**Calculated density, volume per atom and band gap of crystals of space group R3m**

The density, volume per atom and band gap were calculated for 10 crystals of space group R3m. The method is r2SCAN+rVV10. The program is the unnamed code.

```
crystal       density (g/cm³)  volume per atom (Å³)  band gap (eV)
MgZnO2                    4.3                11.735          1.951
CoNiPdRuSi8               5.5                13.888          0.000
CoNiPdIrSi8               6.3                14.007          0.000
K2HN                      1.9                20.089          0.917
Ga5As3P2                  4.9                21.503          1.406
BaSrCa2N2Cl2              3.9                21.555          1.680
Sc2TeS2                   4.0                23.629          0.307
Ga2TeSe                   5.2                27.460          0.860
ScGeSbTe4                 5.9                30.109          0.000
Cd2TeSe                   5.7                31.415          0.624
```

Crystals with a higher density mostly have a smaller band gap. The tendency does not hold for MgZnO2 and K2HN. The density of MgZnO2 is higher (4.3 g/cm³, against 1.9 g/cm³ for K2HN). Its band gap is larger (1.951 eV, against 0.917 eV).